Calculations with r2SCAN in VASP provided the density and mean nearest-neighbour distance of 20 crystals of space group Imma, which are summarized in the table below. The mean atomic mass listed in the table is not a calculated result. It follows directly from the chemical formula.

| crystal | density (g/cm³) | mean atomic mass (u) | mean nearest-neighbour distance (Å) |
|---|---|---|---|
| CrFe2O4 | 5.2 | 32.53 | 1.9478 |
| CaZrO3 | 4.5 | 35.86 | 2.1411 |
| TiCrCuS4 | 4.0 | 41.66 | 2.3028 |
| BaTi2SnO7 | 5.6 | 42.16 | 2.0231 |
| Zn3SiO | 5.5 | 48.04 | 2.2338 |
| SrSnO3 | 6.3 | 50.87 | 2.1487 |
| K2Mg2SbAs | 3.0 | 53.91 | 3.0195 |
| BaSrCl2F2 | 4.3 | 55.64 | 2.7446 |
| La2HfTiO7 | 6.9 | 56.02 | 2.0897 |
| SiGe2 | 4.4 | 57.78 | 2.4087 |
| BaHfSn2O7 | 7.5 | 60.48 | 2.1021 |
| Mg3ZnTeSe3 | 4.8 | 62.85 | 2.7064 |
| ZrSeS | 4.4 | 67.42 | 2.6134 |
| MnRu | 9.4 | 78.00 | 2.5897 |
| In2AsP | 6.4 | 83.88 | 2.7547 |
| ZrVW | 10.3 | 108.67 | 2.7929 |
| CsSnI2Br | 4.3 | 117.06 | 3.2653 |
| ZrNbW | 10.6 | 122.66 | 2.8768 |
| PdPt | 16.6 | 150.75 | 2.7715 |
| ZrTaW | 13.1 | 152.00 | 2.8635 |

The mean atomic mass and the mean nearest-neighbour distance tend to rise together: a higher mean atomic mass usually comes with a larger mean nearest-neighbour distance. Against this trend, MnRu has a higher mean atomic mass than K2Mg2SbAs (78.00 u versus 53.91 u), and still the mean nearest-neighbour distance of MnRu is smaller: 2.5897 Å against 3.0195 Å. At the upper end of the mean nearest-neighbour distance column stands CsSnI2Br with 3.2653 Å. At the lower end stands CrFe2O4 with 1.9478 Å. For ZrVW 2.7929 Å, ZrNbW 2.8768 Å, ZrTaW 2.8635 Å, where a single element is exchanged for heavier members of its group, the mean nearest-neighbour distance shows no steady trend. The mean atomic mass is almost equal for BaSrCl2F2 (55.64 u) and La2HfTiO7 (56.02 u), whereas the mean nearest-neighbour distance is 2.7446 Å for the former and 2.0897 Å for the latter.